### Bulk modulus, density and Young's modulus of crystals of space group Pm

For 13 crystals of space group Pm, the bulk modulus, density and Young's modulus were calculated with EAM using LAMMPS. The values are given below.

| crystal | bulk modulus (GPa) | density (g/cm³) | Young's modulus (GPa) |
|---|---|---|---|
| Ta3AgW4 | 228.85 | 16.9 | 251.9 |
| Fe3Pt5 | 218.76 | 17.7 | 170.7 |
| Co2Pd5Pt | 207.70 | 12.6 | 172.7 |
| FeCo2Pd5 | 194.31 | 10.8 | 156.8 |
| FeNi2Pt | 192.79 | 13.2 | 154.9 |
| Fe3CoNi6Pt2 | 181.32 | 11.8 | 154.3 |
| Co3Ni3Pt2 | 181.03 | 12.9 | 159.1 |
| FeCoNi8PdPt | 179.18 | 10.6 | 173.6 |
| FeCoNiPt | 178.14 | 13.0 | 137.5 |
| Fe2Ni8PdPt | 172.95 | 10.6 | 167.1 |
| Fe3Ni5 | 150.12 | 8.6 | 158.1 |
| Al2Ni2Cu3Ag3 | 112.61 | 7.8 | 80.6 |
| AlCuAg4 | 110.51 | 8.9 | 98.4 |

The highest bulk modulus in the table is found for Ta3AgW4 (228.85 GPa), and the lowest bulk modulus for AlCuAg4 (110.51 GPa). Bulk modulus and density follow each other loosely: the crystals with a higher bulk modulus are mostly those with a higher density. An exception is found for FeCo2Pd5 and FeCoNiPt: FeCo2Pd5 has the higher bulk modulus of the two (194.31 GPa against 178.14 GPa), yet its density is lower (10.8 g/cm³ against 13.0 g/cm³). The same is seen when Co2Pd5Pt is compared with FeNi2Pt. Although the bulk modulus of Co2Pd5Pt is higher (207.70 GPa vs. 192.79 GPa), the density of Co2Pd5Pt is lower, at 12.6 g/cm³ compared with 13.2 g/cm³ for FeNi2Pt. When only the 3 crystals that contain silver are considered, the mean bulk modulus is 150.66 GPa. The rest average 185.63 GPa.